Calculated minimum direct gaps for crystals that contain oxygen

Using FLEUR MaX-R8.1 with LDA, the minimum direct gaps were calculated for 10 crystals that contain oxygen. The table below shows what came out. These calculations did not relax the structures themselves. The structures had already been relaxed with r2SCAN+D3(BJ). Unlike the other columns, the mean atomic mass needs no calculation of this kind. We can work it out from the formula alone.

```
crystal           minimum direct gap (eV)  mean atomic mass (u)
ScHO2 (P6_3/mmc)                      4.0                  19.5
MgTiO3 (P4mm)                         3.1                  24.0
GeO2 (CdI2 type)                      3.4                  34.9
MgSnO2 (P2_1/m)                       2.4                  43.8
MgSn3O4 (P4mm)                        1.8                  55.6
SnO (Pmn2_1)                          2.1                  67.4
PtO2 (CdI2 type)                      1.9                  75.7
BiBrO (P4/nmm)                        2.2                 101.6
HgO (P3_121)                          1.3                 108.3
Bi2Se2O (P4/nmm)                      0.7                 118.4
```

The minimum direct gap spans a range from 0.7 eV for Bi2Se2O up to 4.0 eV for ScHO2. These are the smallest and largest values in the table. Comparing any two crystals in the table, the one with the higher mean atomic mass will usually have the smaller minimum direct gap. This is a general pattern rather than a rule without exceptions. One exception is given by BiBrO and MgSn3O4, with values of mean atomic mass of 101.6 u and 55.6 u and values of minimum direct gap of 2.2 eV and 1.8 eV. Here the crystal with the higher mean atomic mass, BiBrO, has the larger minimum direct gap.